### Crystals that contain nickel: maximum atomic spin moment and density of states near the Fermi level

This covers 11 crystals that contain nickel. For each one the table gives maximum atomic spin moment and density of states near the Fermi level, calculated with WC in GPAW. I didn't relax the structures with the method used here. They had been relaxed with PBEsol beforehand.

| crystal | structure | max. spin moment of an atom (μB) | DOS within 0.2 eV of the Fermi level (states/eV per atom) |
|---|---|---|---|
| Ni5Pd2Pt | Cmmm | 0.8 | 1.57 |
| Fe3Ni2Pt | Cmmm | 2.6 | 0.63 |
| Co3NiPtRu5 | P4mm | 0.8 | 1.29 |
| Fe5Co3NiPt | P4mm | 2.7 | 0.86 |
| Fe6CoNi2Pt | P4mm | 2.7 | 0.93 |
| Ni3Pt | Cu3Au type | 0.7 | 1.61 |
| MnNi | CsCl type | 3.3 | 0.81 |
| FeNiB | Ima2 | 1.8 | 0.79 |
| AlCoNi | P3m1 | 1.1 | 1.07 |
| Fe2Ni5Pt | Cmmm | 2.9 | 0.77 |
| CoNiPt4Ru2 | R-3m | 1.7 | 1.52 |

There is a rough inverse trend. A larger maximum atomic spin moment mostly comes with a lower density of states near the Fermi level. The trend breaks for MnNi and Fe3Ni2Pt. Their maximum atomic spin moments are 3.3 μB and 2.6 μB, their densities of states near the Fermi level 0.81 states/eV per atom and 0.63 states/eV per atom. So MnNi has the larger maximum atomic spin moment but a higher density of states near the Fermi level. Fe6CoNi2Pt and FeNiB are another exception. Fe6CoNi2Pt has the larger maximum atomic spin moment, 2.7 μB against 1.8 μB. Still, its density of states near the Fermi level is higher, 0.93 states/eV per atom against 0.79 states/eV per atom. Of these crystals, 5 contain iron. Their mean density of states near the Fermi level is 0.80 states/eV per atom, against 1.31 states/eV per atom for the rest. One caveat: some of these crystals exist only on paper. Whether all of them can be made is not shown by these calculations.